Below are calculated values of the volume per atom and minimum direct gap for 19 crystals that contain indium, obtained with PBEsol in GPAW. The mean atomic mass listed in the table is taken from the formula rather than from the calculations.

| crystal | mean atomic mass (u) | volume per atom (Å³) | minimum direct gap (eV) |
|---|---|---|---|
| CsInBrCl (P4mm) | 90.8 | 31.5 | 2.74 |
| LaIn2SbO6 (P-3m1) | 58.6 | 15.0 | 2.31 |
| MgIn2O4 (spinel) | 45.4 | 12.8 | 1.92 |
| MgIn2S4 (spinel) | 54.6 | 22.2 | 1.74 |
| Al3InCd2Se8 (C2) | 75.2 | 25.8 | 1.65 |
| ScInCdO4 (R3m) | 48.0 | 13.6 | 1.27 |
| KInTe2 (I4/mcm) | 102.3 | 33.0 | 1.16 |
| MgIn2Te4 (I-4) | 109.2 | 34.2 | 1.13 |
| YIn2N3 (P-3m1) | 60.1 | 13.1 | 1.01 |
| InI (Cmcm) | 120.9 | 34.4 | 0.92 |
| Al3InSb4 (Amm2) | 85.4 | 30.3 | 0.84 |
| Ga3InAsP3 (Amm2) | 61.5 | 22.3 | 0.83 |
| Rb2InAgCl6 (Fm-3m) | 60.6 | 27.3 | 0.76 |
| Al2In4As3P3 (Pmm2) | 69.2 | 24.8 | 0.66 |
| Sc3InN4 (I4/mmm) | 38.2 | 11.5 | 0.63 |
| InBr (CsCl type) | 97.4 | 29.0 | 0.59 |
| Al2GaInSb4 (Pmm2) | 90.7 | 30.1 | 0.55 |
| AlInCO (P6_3mc) | 42.5 | 12.3 | 0.27 |
| Al2InSb2As (P3m1) | 81.2 | 28.7 | 0.27 |

Sorting the crystals by minimum direct gap gives no clear ordering of the volume per atom. Averaged over the 3 crystals that contain arsenic, the minimum direct gap is 0.59 eV, whereas the remaining crystals average 1.22 eV.